The table that follows reports the mean nearest-neighbour distance, surface energy and band gap of 8 films that contain selenium, each calculated with PBE+D3 in CP2K.

<table>
<tr><th>crystal</th><th>crystal structure</th><th>film</th><th>mean nearest-neighbour distance (Å)</th><th>surface energy (J/m²)</th><th>band gap (eV)</th></tr>
<tr><td>Zn3SeS2(11-20)</td><td>P3m1</td><td>5.8 Å</td><td>2.31</td><td>0.65</td><td>2.29</td></tr>
<tr><td>LaCuSeO(100)</td><td>P4/nmm</td><td>8.1 Å</td><td>2.35</td><td>0.98</td><td>1.43</td></tr>
<tr><td>LuSe(110)</td><td>rock salt</td><td>4.0 Å</td><td>2.74</td><td>1.11</td><td>0.00</td></tr>
<tr><td>Hg3SeS2(010)</td><td>Cm</td><td>12.6 Å</td><td>2.54</td><td>0.31</td><td>0.46</td></tr>
<tr><td>CaSe(001)</td><td>rock salt</td><td>5.9 Å</td><td>2.94</td><td>0.56</td><td>2.60</td></tr>
<tr><td>GaCuSe2(110)</td><td>I-42d</td><td>4.0 Å</td><td>2.37</td><td>0.51</td><td>1.67</td></tr>
<tr><td>Cu2SeBr(11-20)</td><td>R3m</td><td>3.9 Å</td><td>2.33</td><td>0.47</td><td>0.00</td></tr>
<tr><td>CdHgSeS(11-20)</td><td>R3m</td><td>6.5 Å</td><td>2.56</td><td>0.44</td><td>1.18</td></tr>
</table>

The data give no clear sign that the band gap depends on the surface energy in this set.